### Calculated distance to the site's neighbours, change in volume per atom and density of states near the Fermi level of gold-doped crystals

Using the unnamed code and PBEsol, we obtained the distance to the site's neighbours, change in volume per atom and density of states near the Fermi level of 8 gold-doped crystals, listed in the table that follows.

| crystal | crystal structure | defect | mean distance to neighbours (Å) | change in volume (%) | DOS within 0.4 eV of the Fermi level (states/eV per atom) |
|---|---|---|---|---|---|
| PtMo3 | Pm-3n | Au-doped, cell of 32 atoms | 2.789 | 0.3 | 1.0 |
| MoP | WC type | Au-doped, cell of 36 atoms | 2.528 | 1.2 | 0.4 |
| VIr3 | I4/mmm | Au-doped, cell of 32 atoms | 2.745 | 0.7 | 0.8 |
| HfN | rock salt | Au-doped, cell of 54 atoms | 2.426 | 0.9 | 0.3 |
| Ru | hcp | Au-doped, cell of 36 atoms | 2.715 | 0.7 | 0.8 |
| ZnCuS2 | P3m1 | Au-doped, +2% biaxial strain in the (0001) plane, cell of 36 atoms | 2.416 | 0.8 | 0.5 |
| Zr2Rh | I4/mcm | Au-doped, cell of 24 atoms | 2.827 | 0.7 | 1.2 |
| AlPt | P2_13 | Au-doped, cell of 64 atoms | 2.663 | 0.3 | 0.2 |

Crystals with a larger distance to the site's neighbours tend to have a higher density of states near the Fermi level as well, though not necessarily without exceptions. The trend does not hold for Au-doped AlPt and Au-doped ZnCuS2. Although the distance to the site's neighbours of Au-doped AlPt is larger (2.663 Å versus 2.416 Å), its density of states near the Fermi level (0.2 states/eV per atom) is lower than that of Au-doped ZnCuS2 (0.5 states/eV per atom). Looking at the density of states near the Fermi level, the largest value belongs to Au-doped Zr2Rh (1.2 states/eV per atom) and the smallest to Au-doped AlPt (0.2 states/eV per atom).